For 8 point defects in crystals that contain tellurium the calculated maximum gap near the Fermi level and defect formation energy are given below. The calculations used PBE+D3(BJ) and were run in GPAW 26.7.0.

| crystal | crystal structure | defect | max. gap near the Fermi level (eV) | defect formation energy (eV) |
|---|---|---|---|---|
| W2TeSe3 | P3m1 | Te-on-W antisite (next to 6 Se), cell of 24 atoms | 0.29 | 4.686 |
| Sb2As2Te3Se3 | R3m | Sb vacancy (site 1 of 2), cell of 29 atoms | 0.33 | 1.972 |
| Sb2Te2Se | R-3m | Sb vacancy, cell of 34 atoms | 0.20 | 1.920 |
| WMoTe2Se2 | P3m1 | Cu interstitial, cell of 25 atoms | 0.30 | 1.674 |
| BiSb3Te3S3 | Cm | S vacancy (next to 2 Bi), cell of 29 atoms | 0.24 | 1.438 |
| Mo2TeS3 | P3m1 | Cu interstitial, cell of 25 atoms | 0.27 | 1.099 |
| PbBi4Te7 | P-3m1 | Bi-on-Te antisite (site 3 of 4), cell of 36 atoms | 0.26 | 0.887 |
| WTeS | P-3m1 | Li interstitial, −2.25% biaxial strain in the (0001) plane, cell of 25 atoms | 0.48 | -1.062 |

Across these crystals, the defect formation energy does not follow the maximum gap near the Fermi level in any obvious way. For the 3 entries that contain tungsten, the mean maximum gap near the Fermi level is 0.36 eV. The remaining entries give 0.26 eV. The Li interstitial in WTeS has the largest maximum gap near the Fermi level here, at 0.48 eV, and the Sb vacancy in Sb2Te2Se the smallest, at 0.20 eV.